Using Quantum ESPRESSO with PBE, we calculated the Debye temperature, Poisson's ratio and minimum direct gap of 7 crystals of space group Pm-3m. The table summarises these values.

| crystal | elastic Debye temperature (K) | Poisson's ratio | minimum direct gap (eV) |
|---|---|---|---|
| Li4Br3Cl | 282 | 0.241 | 5.192 |
| Sr3CdF8 | 318 | 0.334 | 4.862 |
| Sc3AlN4 | 916 | 0.189 | 0.441 |
| Ga3AlN4 | 760 | 0.219 | 1.049 |
| Ca3PI3 | 235 | 0.239 | 1.342 |
| BaSr3F8 | 330 | 0.296 | 6.668 |
| Mg3ZnO4 | 751 | 0.229 | 3.204 |

The Debye temperature ranges from 235 K for Ca3PI3 up to 916 K for Sc3AlN4. Crystals with a higher Poisson's ratio mostly have a lower Debye temperature, although this is a tendency rather than a strict rule. Compare Sr3CdF8 with Ca3PI3. Although the Poisson's ratio of Sr3CdF8 (0.334) is higher than that of Ca3PI3 (0.239), the Debye temperature of Sr3CdF8 (318 K) is higher than that of Ca3PI3 (235 K).